Listed below are 8 crystals that contain cadmium with their product of resistivity and mean free path and density of states near the Fermi level, as calculated with r2SCAN in the unnamed code. Before these calculations, all structures had been relaxed using PBEsol.

| crystal | resistivity × mean free path (×10⁻¹⁶ Ω m²) | DOS within 0.2 eV of the Fermi level (states/eV per atom) |
|---|---|---|
| CdCuSi (P6_3/mmc) | 7.99 | 0.363 |
| ZrAlCd2 (Heusler) | 9.23 | 0.805 |
| V3CdN (Pm-3m) | 8.06 | 1.317 |
| CdNi3N (Pm-3m) | 13.60 | 0.573 |
| CdCuP (P6_3/mmc) | 18.25 | 0.255 |
| CdNi3C (Pm-3m) | 11.48 | 0.782 |
| ZnCd (Fd-3m) | 6.57 | 0.330 |
| CdNi3P (Pm-3m) | 14.93 | 0.423 |

Sorting the crystals by product of resistivity and mean free path left their values of density of states near the Fermi level without any clear pattern. Of the crystals listed, V3CdN had the highest density of states near the Fermi level, 1.317 states/eV per atom, and CdCuP had the lowest density of states near the Fermi level, 0.255 states/eV per atom.